# Volumes per atom computed for a set of crystals with the cubic Laves structure

Below are the calculated volumes per atom of 18 crystals with the cubic Laves structure. The calculations used PBE as implemented in VASP. The mean atomic mass in the table comes from the formula of each crystal rather than from the calculations.

```
crystal,mean atomic mass (u),volume per atom (Å³)
Au2Ir,195.39,17.83
Ti2Sn,71.48,19.21
Ba2Al,100.55,43.48
Ca2O,32.05,28.91
YbNi2,96.81,14.58
Ca2S,37.41,30.99
Cu2Au,108.02,13.95
HfPb2,197.63,28.60
Ga2Mo,78.47,15.08
Ta2Mo,152.62,18.35
Be2Bi,75.67,16.57
Ca2Se,53.04,32.09
Au2Ge,155.52,20.11
LiOs2,129.13,15.91
Si2I,61.02,21.39
Ni2Cu,60.31,11.75
CsRb2,101.28,100.88
V2Co,53.61,12.66
```

In volume per atom, the table spans from Ni2Cu, at 11.75 Å³, up to CsRb2, at 100.88 Å³. The volume per atom and the mean atomic mass vary largely independently of one another across the table. For Ca2O and HfPb2, the volume per atom is nearly equal (28.91 Å³ against 28.60 Å³), whereas the mean atomic mass differs markedly (32.05 u against 197.63 u). In the series Ca2O 28.91 Å³, Ca2S 30.99 Å³, Ca2Se 32.09 Å³, only one element changes, moving down a group of the periodic table, and the volume per atom rises at each step.